**Computed density and Debye temperature of crystals that contain cobalt**

For 8 crystals that contain cobalt, PET-OMat-S calculations in UPET yield the density and Debye temperature shown in the table.

| crystal | structure | density (g/cm³) | elastic Debye temperature (K) |
|---|---|---|---|
| Co3Ni2Pt3 | Pmm2 | 14.280 | 351.49 |
| CoPt3Si3Ge | Pm | 11.234 | 332.34 |
| HfCoIr2Si4 | Pm | 10.420 | 349.79 |
| CoW2Si3Ge3 | I4mm | 9.556 | 378.99 |
| Co6NiAg | P-6m2 | 9.206 | 413.71 |
| CoNiCu2 | Imm2 | 9.004 | 405.49 |
| Al4Co3Ni | Im-3m | 6.080 | 527.65 |
| Cr4CdCoO8 | F-43m | 5.239 | 539.32 |

Crystals with a higher density mostly have a lower Debye temperature. Co3Ni2Pt3 and CoPt3Si3Ge go the other way. Co3Ni2Pt3 has the higher density, 14.280 g/cm³ against 11.234 g/cm³, and still its Debye temperature is higher, 351.49 K against 332.34 K. Averaged over the 3 crystals that contain silicon, the Debye temperature is 353.71 K. The other crystals average 447.53 K.